## Calculated maximum shift of a host atom, outward shift of the neighbours and defect formation energy of platinum vacancies

The following table contains the maximum shift of a host atom, outward shift of the neighbours and defect formation energy of 9 platinum vacancies. All values are calculated, using PET-OMat-S in UPET.

```
crystal   crystal structure                                        defect  max. shift of a host atom (Å)  mean outward shift of neighbours (Å)  defect formation energy (eV)
PtGe2                  Pnnm                  Pt vacancy, cell of 23 atoms                            0.2                                -0.166                           1.3
NiPtSiGe             P2_1/m                  Pt vacancy, cell of 31 atoms                            0.2                                -0.079                           2.0
Fe6NiPt               Fm-3m                  Pt vacancy, cell of 31 atoms                            0.1                                -0.079                           2.5
AuPt7                 Fm-3m  Pt vacancy (next to 12 Pt), cell of 31 atoms                            0.1                                -0.065                           1.2
YPtBi          half-Heusler                  Pt vacancy, cell of 23 atoms                            0.1                                -0.061                           1.7
PtIr7                  Cmmm                  Pt vacancy, cell of 31 atoms                            0.1                                -0.059                           1.6
Pd2Pt                I4/mmm                  Pt vacancy, cell of 26 atoms                            0.1                                -0.052                           1.2
Sc2MnPt9             P4/mmm    Pt vacancy (site 4 of 4), cell of 23 atoms                            0.1                                -0.030                           1.6
ZrPtSi2                Pmma                  Pt vacancy, cell of 31 atoms                            0.2                                -0.014                           2.1
```

The largest outward shift of the neighbours in the table belongs to the Pt vacancy in ZrPtSi2, at -0.014 Å. The smallest belongs to the Pt vacancy in PtGe2, at -0.166 Å. For these crystals, knowing the outward shift of the neighbours gives little indication of the maximum shift of a host atom.

For the defect energies, the defects are neutral and atoms are exchanged with the pure elements.